The table below gives the distance to the site's neighbours, change in volume per atom and substitution energy for 9 point defects in crystals that contain silicon. All numbers come from MACE-MPA-0 calculations run in MACE.

| crystal | crystal structure | defect | mean distance to neighbours (Å) | change in volume (%) | substitution energy (eV) |
|---|---|---|---|---|---|
| SiGeO4 | P-42_1m | Sb-doped, cell of 24 atoms | 2.001 | 5.2 | 2.067 |
| SrSiO3 | C2/c | S-doped, cell of 30 atoms | 2.044 | 4.2 | 3.458 |
| SiC | P6_3mc | Au-doped, cell of 32 atoms | 2.091 | 2.0 | 4.323 |
| Ti3Si3N8 | P-6 | Sb-doped, cell of 28 atoms | 1.987 | 1.7 | 4.733 |
| PdPtSi2 | P4mm | As-doped, cell of 32 atoms | 2.586 | 1.1 | 0.881 |
| Si4SnC5 | P3m1 | Ga-doped, cell of 30 atoms | 2.064 | 1.1 | 1.177 |
| Ru4SiGe3 | R3 | Al-doped, cell of 32 atoms | 2.531 | 0.0 | −0.119 |
| WSiGe | I4mm | Al-doped, cell of 27 atoms | 2.684 | −0.1 | −0.580 |
| SiGe | R-3m | O-doped, cell of 28 atoms | 2.334 | −1.8 | −1.146 |

The table spans values of the change in volume per atom from −1.8 % to 5.2 %. The top value is found for Sb-doped SiGeO4. The bottom value is found for O-doped SiGe. The change in volume per atom and the substitution energy seem to rise together. There may be exceptions to this. Comparing Sb-doped SiGeO4 and Sb-doped Ti3Si3N8 shows an exception. The change in volume per atom is larger for Sb-doped SiGeO4 (5.2 %) than for Sb-doped Ti3Si3N8 (1.7 %). The substitution energy, however, is lower for Sb-doped SiGeO4 (2.067 eV) than for Sb-doped Ti3Si3N8 (4.733 eV).

The defects are neutral. Their energies are for atoms exchanged with the pure elements.